Films with (100) faces: computed net spin moment per atom, density of states near the Fermi level and work function

We calculated net spin moment per atom, density of states near the Fermi level and work function for 14 films with (100) faces with WC in SIESTA, and the results are collected in the table below. We did not relax the structures in this step. That had already been done with PBEsol.

\begin{tabular}{lrrrrr}
\hline
crystal & crystal structure & film & net moment per atom (μB) & DOS within 0.2 eV of the Fermi level (states/eV per atom) & work function (eV) \\
\hline
LaMnRuSi2(100) & I-4m2 & 6.1 Å & 0.6 & 0.61 & 3.50 \\
Mn2Fe2Co(100) & C2/m & 11.5 Å & 2.1 & 1.18 & 3.73 \\
Mn2As(100) & P4/nmm & 8.9 Å & 1.8 & 0.74 & 3.79 \\
MnFeNi(100) & I4mm & 3.6 Å & 2.3 & 1.17 & 3.87 \\
FeCoNi(100) & I4mm & 6.1 Å & 1.7 & 0.98 & 3.99 \\
MnGaNi2(100) & I4/mmm & 5.6 Å & 1.1 & 0.65 & 4.28 \\
FeCo2Ni(100) & I-4m2 & 7.0 Å & 1.7 & 1.09 & 4.37 \\
Co2C(100) & Pnnm & 6.5 Å & 0.3 & 1.01 & 4.45 \\
Fe3NiP2(100) & Pmn2\_1 & 7.0 Å & 0.9 & 0.82 & 4.56 \\
CoCu4(100) & C2/m & 3.7 Å & 0.4 & 0.87 & 4.84 \\
TiVO4(100) & P-42\_1m & 4.6 Å & 0.2 & 0.36 & 5.08 \\
V5Se2O8(100) & – & 11 Å, Se at the surface & 0.3 & 0.47 & 5.31 \\
VO2(100) & – & 11 Å, O at the surface & 0.3 & 0.43 & 5.73 \\
V5S2O8(100) & – & 11 Å, S at the surface & 0.3 & 0.44 & 5.83 \\
\hline
\end{tabular}

Of all the crystals listed, V5S2O8(100) has the largest work function (5.83 eV) and LaMnRuSi2(100) the smallest (3.50 eV). In most cases a larger net spin moment per atom goes along with a smaller work function. Compare FeCoNi(100) with LaMnRuSi2(100): FeCoNi(100) has the larger net spin moment per atom, 1.7 μB against 0.6 μB, and still its work function is larger, 3.99 eV against 3.50 eV.